**Distance to the site's neighbours, maximum gap near the Fermi level and change in volume per atom for a set of point defects in crystals that contain boron**

Calculations with PBE, performed in the unnamed plane-wave code, yield the distance to the site's neighbours, maximum gap near the Fermi level and change in volume per atom of the 18 point defects in crystals that contain boron listed below.

```
crystal    crystal structure                                                               defect  mean distance to neighbours (Å)  max. gap near the Fermi level (eV)  change in volume (%)
InBO3                   R-3c                                           Si-doped, cell of 40 atoms                            1.601                               2.147                 3.213
GaBO3                   R-3c                                           Zn-doped, cell of 40 atoms                            1.796                               3.016                 3.038
BN               zinc blende                                           Al-doped, cell of 54 atoms                            1.757                               4.286                 2.726
SrSnB2O6                 R-3                                           Bi-doped, cell of 40 atoms                            2.258                               2.580                 2.709
Al3BN4                Cmc2_1                                           Ge-doped, cell of 64 atoms                            1.894                               3.594                 2.126
AlGaB4N6                  Cm                                           Sn-doped, cell of 72 atoms                            2.024                               2.678                 1.864
AlBAs2                 P-4m2                                                             6.25% Si                            2.428                               0.572                 1.555
BSb              zinc blende                                           Be-doped, cell of 32 atoms                            2.349                               0.679                 1.095
AlBP2                   P3m1                                           Sc-doped, cell of 36 atoms                            2.425                               0.418                 0.675
AlGa2B2N5               Imm2                                            C-doped, cell of 50 atoms                            1.618                               2.156                 0.629
BP                     I-4m2  Be-doped, +1.5% biaxial strain in the (001) plane, cell of 32 atoms                            2.070                               0.989                 0.577
B2Te5                   I4/m                                           Zn-doped, cell of 28 atoms                            2.626                               0.862                 0.560
Ba3BAsO3            P6_3/mmc                                                              5.56% F                            1.500                               1.502                 0.132
AlB2P3                Cmc2_1                                           Ge-doped, cell of 72 atoms                            2.385                               0.839                −0.072
B2PN                   P-4m2                                                              12.5% S                            1.917                               0.540                −0.167
AlGaBAs3                P3m1                                           Si-doped, cell of 54 atoms                            2.378                               0.278                −0.207
BAs              zinc blende                                            C-doped, cell of 54 atoms                            2.086                               0.636                −0.309
GaB5As6                   Cm                                           Si-doped, cell of 36 atoms                            2.052                               0.289                −0.743
```

Crystals with a larger maximum gap near the Fermi level tend to have a larger change in volume per atom as well. The tendency does not hold for Ba3BAsO3 with 5.56% F and AlBAs2 with 6.25% Si. With a maximum gap near the Fermi level of 1.502 eV, Ba3BAsO3 with 5.56% F exceeds AlBAs2 with 6.25% Si (0.572 eV), but the change in volume per atom of Ba3BAsO3 with 5.56% F, 0.132 %, is smaller than that of AlBAs2 with 6.25% Si, 1.555 %. A similar maximum gap near the Fermi level does not imply a similar change in volume per atom. For Si-doped InBO3 and C-doped AlGa2B2N5 the maximum gap near the Fermi level is 2.147 eV and 2.156 eV, while the change in volume per atom is 3.213 % and 0.629 %. Averaged over the 5 crystals that contain nitrogen, the maximum gap near the Fermi level is 2.651 eV, compared with 1.139 eV for the others.